### Titanium vacancies in crystals that contain titanium and their density of states near the Fermi level and defect formation energy

For 9 titanium vacancies in crystals that contain titanium, the density of states near the Fermi level and defect formation energy were calculated with PBEsol. The program used was VASP. The table below shows the results.

| crystal | crystal structure | defect | DOS within 0.4 eV of the Fermi level (states/eV per atom) | defect formation energy (eV) |
|---|---|---|---|---|
| ZrTiN2 | C2/m | Ti vacancy (site 2 of 2), cell of 23 atoms | 0.34 | 3.43 |
| Hf2Ti3C2N3 | R3m | Ti vacancy (site 3 of 3), cell of 39 atoms | 0.28 | 6.37 |
| TiNb2Mo4 | Fmm2 | Ti vacancy, cell of 27 atoms | 0.84 | 3.06 |
| Ti2CN | P4/mmm | Ti vacancy (next to 2 C and 4 N), cell of 31 atoms | 0.25 | 5.68 |
| LiTi2S4 | spinel | Ti vacancy, cell of 27 atoms | 0.14 | 4.39 |
| Ti2SiGe | Pm | Ti vacancy (site 6 of 8), cell of 31 atoms | 0.62 | 1.82 |
| TiAlPt2 | P4/mmm | Ti vacancy, −1% biaxial strain in the (001) plane, cell of 47 atoms | 0.63 | 2.08 |
| Ti | P6/mmm | Ti vacancy (14-fold site), cell of 35 atoms | 1.23 | 3.27 |
| TiBe3 | R-3m | Ti vacancy (16-fold site), cell of 35 atoms | 0.54 | 2.13 |

In general, the defect formation energy is lower where the density of states near the Fermi level is higher, although there are exceptions. The Ti vacancy in Ti and the Ti vacancy in Ti2SiGe do not follow this tendency. The Ti vacancy in Ti has the higher density of states near the Fermi level (1.23 states/eV per atom against 0.62 states/eV per atom), but its defect formation energy is higher (3.27 eV against 1.82 eV). If we take the 3 crystals that contain nitrogen, their average defect formation energy is 5.16 eV. The remaining crystals average 2.79 eV. The energies below describe neutral defects. Any atom added or removed is exchanged with the pure element.